### Calculated minimum direct gaps for crystals that contain strontium

We run HSE06@PBE calculations in GPAW on 10 crystals that contain strontium and collect their minimum direct gaps in the table below. We take the crystal structures as relaxed beforehand with PBE, and compute everything here on top of them. We work out the mean atomic mass from the formula, so it isn't a result of the calculations.

\begin{tabular}{lrrr}
\hline
crystal & structure & mean atomic mass (u) & minimum direct gap (eV) \\
\hline
SrMg2Bi2 & P-3m1 & 110.8 & 1.0 \\
SrHf2PbO6 & P4/mmm & 74.8 & 4.6 \\
SrCaBr4 & R-3m & 74.6 & 5.6 \\
SrHfO3 & cubic perovskite & 62.8 & 5.9 \\
Sr4NbBiO8 & C2/m & 55.7 & 2.3 \\
BaSrCl2F2 & R-3m & 55.6 & 6.0 \\
SrSiGe2S5 & Cm & 46.8 & 1.8 \\
SrCaSn2O6 & P4/mmm & 46.1 & 3.8 \\
SrAl2SnO6 & P-3m1 & 35.6 & 2.6 \\
SrZrAl2O6 & R32 & 32.9 & 5.4 \\
\hline
\end{tabular}

In this table, minimum direct gap and mean atomic mass don't track each other in any clear way. The minimum direct gap runs from 1.0 eV for SrMg2Bi2 up to 6.0 eV for BaSrCl2F2.